Here are 14 crystals of space group P2/m that contain sulfur together with their density, lattice parameter a and lattice parameter b. These values are calculated, not measured: the method is vdW-DF-cx, and the program is SIESTA 5.4.2. Note the difference in kind here: the mean atomic mass comes from the formula alone, not from the calculations.

```
crystal	density (g/cm³)	a (Å)	mean atomic mass (u)	b (Å)
PtReS4	8.0	5.034	84.92	3.322
PtWS4	7.7	5.229	84.53	3.386
HfSeS	7.0	5.947	96.51	3.661
HfPtS4	7.0	5.690	83.64	3.590
ZrTaTe2S2	6.8	6.266	98.58	3.552
PtMoS4	6.4	5.171	69.88	3.391
PtSnS4	6.1	5.266	73.67	3.641
ZrPtS4	5.8	5.630	69.09	3.609
ZrTaS4	5.5	5.819	66.74	3.463
SnSeS	5.3	5.834	76.58	3.796
Sn8SeS7	5.2	7.151	78.32	4.129
VSnS4	4.1	5.466	49.65	3.458
ZrTiSn2S8	4.0	5.696	52.75	3.611
TiSnS4	3.9	5.619	49.14	3.546
```

If we sort by lattice parameter a, Sn8SeS7 comes out on top with 7.151 Å and PtReS4 ends up last with 5.034 Å. Now compare lattice parameter a with lattice parameter b. On the whole, the crystals with a larger lattice parameter a are also the ones whose lattice parameter b is larger.

A departure from this is found for ZrTaS4 and PtSnS4. Although the lattice parameter a of ZrTaS4 is larger (5.819 Å versus 5.266 Å), its lattice parameter b is smaller (3.463 Å versus 3.641 Å). The mean lattice parameter a is 6.311 Å for the 3 crystals that contain selenium and 5.535 Å for those that do not.